Crystals of space group R-3m: Young's modulus and maximum zone-centre phonon frequency without LO shift

The table lists the Young's modulus and maximum zone-centre phonon frequency without LO shift of 19 crystals of space group R-3m, calculated with PBE in SIESTA.

| crystal | Young's modulus (GPa) | max. phonon at Γ, no LO shift (cm⁻¹) |
|---|---|---|
| MgGeN2 | 340.7 | 641 |
| Sc2Al2InN5 | 311.9 | 700 |
| ZnGeN2 | 280.5 | 612 |
| ScInN2 | 255.7 | 559 |
| Ti2Al3 | 138.2 | 348 |
| LiRhO2 | 123.9 | 832 |
| MgZnSe2 | 105.8 | 261 |
| Ge2SeS | 102.4 | 188 |
| LiScF4 | 86.6 | 490 |
| InCuO2 | 85.2 | 621 |
| KYF4 | 71.5 | 442 |
| CdSnS2 | 70.0 | 235 |
| BaSnS2 | 64.5 | 226 |
| Sb | 56.1 | 149 |
| Ca4Li2ZnCd | 39.2 | 267 |
| Ca4Li2CdHg | 38.7 | 267 |
| GaInSb2 | 36.9 | 115 |
| Ca4Li2CdAg | 36.0 | 263 |
| Na6ZnGa2 | 18.6 | 229 |

On the whole, sorting by maximum zone-centre phonon frequency without LO shift also sorts by Young's modulus, with some departures. Compare Ca4Li2ZnCd with Ge2SeS: maximum zone-centre phonon frequency without LO shift 267 cm⁻¹ against 188 cm⁻¹, Young's modulus 39.2 GPa against 102.4 GPa. The maximum zone-centre phonon frequency without LO shift of Ca4Li2ZnCd is higher, yet its Young's modulus is lower. The trend fails for InCuO2 and Ti2Al3 as well: although InCuO2 has the higher maximum zone-centre phonon frequency without LO shift of the two (621 cm⁻¹, compared with 348 cm⁻¹ for Ti2Al3), its Young's modulus of 85.2 GPa is lower than the 138.2 GPa of Ti2Al3. Of all entries, LiRhO2 has the highest maximum zone-centre phonon frequency without LO shift, at 832 cm⁻¹, and GaInSb2 the lowest, at 115 cm⁻¹.

Some of these crystals exist only on paper. Calculations of this kind cannot tell which ones can be made.